In this section we compare 7 films with (111) faces. With r2SCAN in GPAW, we calculate their mean nearest-neighbour distance, surface energy and band gap, which the table lists.

```
crystal     crystal structure    film  mean nearest-neighbour distance (Å)  surface energy (J/m²)  band gap (eV)
Na2S(111)        antifluorite   7.5 Å                               2.8033                   0.30           2.95
Zr(111)                   fcc   5.1 Å                               2.9820                   1.59           0.00
InAg3(111)         Cu3Au type   9.6 Å                               2.9341                   0.72           0.00
Mg2Ge(111)       antifluorite   3.7 Å                               2.7148                   0.69           1.03
Al2Au(111)       antifluorite   6.9 Å                               2.5696                   1.19           0.00
K2S(111)         antifluorite  17.0 Å                               3.1978                   0.20           2.58
Rb2S(111)        antifluorite   9.0 Å                               3.3628                   0.17           2.19
```

The band gap and the surface energy mostly move in opposite directions: a larger band gap usually comes with a lower surface energy. Na2S(111) does not follow this trend. Its band gap is larger than that of Rb2S(111) (2.95 eV against 2.19 eV), but its surface energy is higher (0.30 J/m² against 0.17 J/m²). Averaged over the 3 crystals that contain sulfur, the band gap is 2.57 eV. For the remaining crystals, the mean is 0.26 eV.